The table below lists Fermi velocity and density of states near the Fermi level for 19 crystals of two elements, all calculated with PBE in FLEUR. Before these calculations, the structures were relaxed with a different method, r2SCAN.

```json
[
  {"crystal": "AuBr", "structure": "rock salt", "mean Fermi velocity (×10⁵ m/s)": 4.45, "DOS within 0.2 eV of the Fermi level (states/eV per atom)": 0.407},
  {"crystal": "ZnTe", "structure": "rock salt", "mean Fermi velocity (×10⁵ m/s)": 6.39, "DOS within 0.2 eV of the Fermi level (states/eV per atom)": 0.499},
  {"crystal": "V2O", "structure": "C222", "mean Fermi velocity (×10⁵ m/s)": 1.88, "DOS within 0.2 eV of the Fermi level (states/eV per atom)": 0.876},
  {"crystal": "TiAl3", "structure": "Pmm2", "mean Fermi velocity (×10⁵ m/s)": 4.45, "DOS within 0.2 eV of the Fermi level (states/eV per atom)": 0.666},
  {"crystal": "YAg", "structure": "Cmcm", "mean Fermi velocity (×10⁵ m/s)": 3.31, "DOS within 0.2 eV of the Fermi level (states/eV per atom)": 0.888},
  {"crystal": "AlNi", "structure": "CsCl type", "mean Fermi velocity (×10⁵ m/s)": 7.38, "DOS within 0.2 eV of the Fermi level (states/eV per atom)": 0.411},
  {"crystal": "ZnCu2", "structure": "I4/mmm", "mean Fermi velocity (×10⁵ m/s)": 10.96, "DOS within 0.2 eV of the Fermi level (states/eV per atom)": 0.293},
  {"crystal": "TaRu", "structure": "CsCl type", "mean Fermi velocity (×10⁵ m/s)": 3.31, "DOS within 0.2 eV of the Fermi level (states/eV per atom)": 1.514},
  {"crystal": "WMo", "structure": "Cmme", "mean Fermi velocity (×10⁵ m/s)": 7.27, "DOS within 0.2 eV of the Fermi level (states/eV per atom)": 0.552},
  {"crystal": "TiAl", "structure": "CsCl type", "mean Fermi velocity (×10⁵ m/s)": 2.71, "DOS within 0.2 eV of the Fermi level (states/eV per atom)": 1.162},
  {"crystal": "PdO", "structure": "zinc blende", "mean Fermi velocity (×10⁵ m/s)": 2.94, "DOS within 0.2 eV of the Fermi level (states/eV per atom)": 1.661},
  {"crystal": "TiMo", "structure": "Cmme", "mean Fermi velocity (×10⁵ m/s)": 2.87, "DOS within 0.2 eV of the Fermi level (states/eV per atom)": 1.428},
  {"crystal": "NbGa2", "structure": "P6/mmm", "mean Fermi velocity (×10⁵ m/s)": 4.49, "DOS within 0.2 eV of the Fermi level (states/eV per atom)": 0.528},
  {"crystal": "Ag3Sb", "structure": "Pmm2", "mean Fermi velocity (×10⁵ m/s)": 9.20, "DOS within 0.2 eV of the Fermi level (states/eV per atom)": 0.297},
  {"crystal": "GaSi", "structure": "rock salt", "mean Fermi velocity (×10⁵ m/s)": 13.50, "DOS within 0.2 eV of the Fermi level (states/eV per atom)": 0.424},
  {"crystal": "Cu2Ru", "structure": "I4/mmm", "mean Fermi velocity (×10⁵ m/s)": 4.19, "DOS within 0.2 eV of the Fermi level (states/eV per atom)": 0.808},
  {"crystal": "SiC", "structure": "WC type", "mean Fermi velocity (×10⁵ m/s)": 10.84, "DOS within 0.2 eV of the Fermi level (states/eV per atom)": 0.277},
  {"crystal": "MgAg", "structure": "Cmcm", "mean Fermi velocity (×10⁵ m/s)": 11.57, "DOS within 0.2 eV of the Fermi level (states/eV per atom)": 0.304},
  {"crystal": "TiAu", "structure": "P4/nmm", "mean Fermi velocity (×10⁵ m/s)": 3.98, "DOS within 0.2 eV of the Fermi level (states/eV per atom)": 0.523}
]
```

Of all the crystals listed, GaSi has the highest Fermi velocity (13.50 ×10⁵ m/s) and V2O the lowest (1.88 ×10⁵ m/s). Sorting by density of states near the Fermi level mostly sorts by Fermi velocity in reverse: crystals with a higher density of states near the Fermi level generally show a lower Fermi velocity. TaRu goes against this: its density of states near the Fermi level is higher than that of V2O (1.514 states/eV per atom against 0.876 states/eV per atom), yet its Fermi velocity is higher (3.31 ×10⁵ m/s against 1.88 ×10⁵ m/s). Likewise, GaSi has a higher density of states near the Fermi level than Ag3Sb (0.424 states/eV per atom against 0.297 states/eV per atom), but a Fermi velocity that is higher (13.50 ×10⁵ m/s against 9.20 ×10⁵ m/s).